### Results for crystals that contain platinum: volume per atom and formation energy

Below are the volume per atom and formation energy of 12 crystals that contain platinum. All values were calculated with PBEsol in ABINIT 10.8.3.

```
crystal      structure  volume per atom (Å³)  formation energy (eV/atom)
Al2NiPt        Heusler                  13.1                     −0.8303
Pt2WSi3         Pmc2_1                  14.6                     −0.6158
Ga2Pt     antifluorite                  17.3                     −0.5913
Ga2Pt           P4/mmm                  17.7                     −0.3103
V7Pt             Im-3m                  13.1                     −0.2271
PtMo3            Pm-3n                  15.2                     −0.1230
CuPt           WC type                  13.4                     −0.1227
PtSiGe    half-Heusler                  16.8                     −0.0575
Cs2PtC2          P-3m1                  28.1                     −0.0561
Cs2PtSi2         P-3m1                  42.8                     −0.0121
PtN2              Pa-3                   9.2                      0.2007
CuAgPt    half-Heusler                  16.2                      0.3039
```

The values showed no evident connection between formation energy and volume per atom. CuAgPt had the highest formation energy, 0.3039 eV/atom, and Al2NiPt the lowest, −0.8303 eV/atom.